The table below lists the effective electron mass and minimum direct gap of 17 crystals that contain tin, all calculated with PBEsol in VASP 6.6.1.

| crystal | structure | electron mass (mₑ) | minimum direct gap (eV) |
|---|---|---|---|
| Ba2Zr3SnO9 | P4/mmm | 0.969 | 3.13 |
| Cs4HfSnCl12 | R-3m | 0.921 | 2.96 |
| TiSnPb2O6 | R3m | 0.850 | 2.66 |
| Zr2AuIrSn2 | R3m | 0.602 | 1.43 |
| Zr2SiSnO8 | Pmmm | 0.495 | 1.62 |
| Sn2CO6 | C222 | 0.414 | 1.73 |
| Si3SnSe8 | P-4 | 0.411 | 1.58 |
| ZrSn2Pb3O9 | P4mm | 0.369 | 2.55 |
| Hf2GeSnO8 | C2/m | 0.365 | 2.07 |
| Mg2HfSnO6 | I4/m | 0.300 | 2.19 |
| HfSiSn2O8 | P2/m | 0.288 | 2.05 |
| Si3Sn3N8 | C2 | 0.251 | 1.40 |
| Zn2Sn3O8 | C2/m | 0.226 | 1.38 |
| Sn2Se3S | C2 | 0.184 | 1.15 |
| Cd4SnS6 | Cc | 0.159 | 1.07 |
| RbSnAs | P6_3mc | 0.152 | 0.47 |
| CdSnO3 | R32 | 0.148 | 0.59 |

Ba2Zr3SnO9 has the largest effective electron mass in the table at 0.969 mₑ, while CdSnO3 has the smallest at 0.148 mₑ. There is a general tendency for the minimum direct gap to be larger where the effective electron mass is larger, with some exceptions.

The trend breaks for Zr2AuIrSn2 relative to Mg2HfSnO6, where a larger effective electron mass (0.602 mₑ rather than 0.300 mₑ) comes with a minimum direct gap that is smaller, namely 1.43 eV rather than 2.19 eV. Zr2SiSnO8 and ZrSn2Pb3O9 also go against the trend: Zr2SiSnO8 has the larger effective electron mass (0.495 mₑ against 0.369 mₑ), yet its minimum direct gap is smaller, at 1.62 eV compared with 2.55 eV for ZrSn2Pb3O9. Averaged over the 4 entries that contain zirconium, the effective electron mass is 0.609 mₑ, while the remaining crystals average 0.359 mₑ.